Results for crystals that contain platinum: minimum optical phonon frequency and maximum zone-centre phonon frequency without LO shift

We calculate minimum optical phonon frequency and maximum zone-centre phonon frequency without LO shift for 6 crystals that contain platinum with SevenNet-0+D3(BJ), using SevenNet 0.13.0, and list them below. Unlike the other values, the mean atomic mass follows directly from the formula.

```
crystal           min. optical phonon at Γ (cm⁻¹)  mean atomic mass (u)  max. phonon at Γ, no LO shift (cm⁻¹)
ZrPtSe4 (P2/m)                              −28.1                   100                                205.79
HfPtSnSe6 (P3m1)                             13.7                   107                                208.18
PtSnSe2S2 (C2/m)                             53.2                    89                                296.46
HfPtSe2S2 (Pm)                               39.7                    99                                296.58
PtSn2SeS5 (Cm)                               49.9                    75                                303.48
HfPtS4 (P2/m)                                42.5                    84                                339.92
```

At the top in maximum zone-centre phonon frequency without LO shift stands HfPtS4 with 339.92 cm⁻¹, at the bottom ZrPtSe4 with 205.79 cm⁻¹. As a rule, where the mean atomic mass is higher, the maximum zone-centre phonon frequency without LO shift is lower. Exceptions exist, among them HfPtSnSe6 and ZrPtSe4. The mean atomic mass of HfPtSnSe6 is higher (107 u versus 100 u), while its maximum zone-centre phonon frequency without LO shift is higher (208.18 cm⁻¹ versus 205.79 cm⁻¹).

The table gives imaginary frequencies a minus sign. A structure with such a frequency is not stable in the form shown.